Below are elastic constant C44, heat capacity at 300 K, mean nearest-neighbour distance and elastic constant C11 of 9 crystals that contain carbon. None of the values is measured. They were computed in UPET with PET-OMAD-S.

\begin{tabular}{lrrrrr}
\hline
crystal & structure & C44 (GPa) & isobaric heat capacity at 300 K (J/(K·mol of atoms)) & mean nearest-neighbour distance (Å) & C11 (GPa) \\
\hline
TiC & rock salt & 133.93 & 17.5 & 2.15 & 543.12 \\
Ti4C3N & Pm-3m & 143.19 & 17.5 & 2.13 & 544.12 \\
ZrMoC2 & P-6m2 & 131.62 & 18.2 & 2.20 & 477.16 \\
ZrHf2C3 & P-3m1 & 178.93 & 19.2 & 2.31 & 421.40 \\
Zr4CN3 & Pm-3m & 109.99 & 19.5 & 2.29 & 504.03 \\
MgNi3C & Pm-3m & 51.19 & 21.1 & 2.04 & 352.35 \\
Ti3CdC & Pm-3m & 81.12 & 21.1 & 2.27 & 301.67 \\
Sc3InC & Pm-3m & 77.66 & 22.0 & 2.44 & 212.16 \\
Lu3TlC & Pm-3m & 58.53 & 23.3 & 2.56 & 189.60 \\
\hline
\end{tabular}

The trend is negative. A higher elastic constant C11 usually comes with a lower heat capacity at 300 K. The trend fails for Zr4CN3 and ZrMoC2. By elastic constant C11, Zr4CN3 is ahead: 504.03 GPa against 477.16 GPa. By heat capacity at 300 K, the result is higher for Zr4CN3: 19.5 J/(K·mol of atoms) against 18.2 J/(K·mol of atoms). Of the crystals listed, 3 contain titanium. On average, their heat capacity at 300 K is 18.7 J/(K·mol of atoms). For the others it is 20.6 J/(K·mol of atoms).